The table holds calculated ionisation energy, electron affinity and band gap. It covers 6 films that contain selenium. The calculations used rev-vdW-DF2 in VASP. The crystal structures were relaxed beforehand with a different method, r2SCAN.

| crystal | crystal structure | film | ionisation energy (eV) | electron affinity (eV) | band gap (eV) |
|---|---|---|---|---|---|
| Pb3TeSe2(010) | C2/c | 13.2 Å | 4.9 | 4.2 | 0.69 |
| Ge6TeSe5(010) | Cm | 17.8 Å | 5.0 | 4.4 | 0.63 |
| CdPbSe2(10-10) | P6_3mc | 3.7 Å | 5.3 | 4.1 | 1.18 |
| Ca2TeSe(11-20) | R3m | 9.5 Å | 5.3 | 3.1 | 2.22 |
| InAgSe2(110) | I-42d | 4.3 Å | 6.0 | 4.2 | 1.80 |
| ZnCdSe2(11-20) | P3m1 | 4.1 Å | 6.1 | 3.9 | 2.26 |

- The ionisation energy ranges from 4.9 eV for Pb3TeSe2(010) to 6.1 eV for ZnCdSe2(11-20).
- As a rule, the band gap is larger where the ionisation energy is higher. The rule is not strict.
- Not every pair fits. For Ge6TeSe5(010) the ionisation energy is 5.0 eV and the band gap is 0.63 eV. For Pb3TeSe2(010) they are 4.9 eV and 0.69 eV. The band gap of Ge6TeSe5(010) is smaller, although its ionisation energy is higher.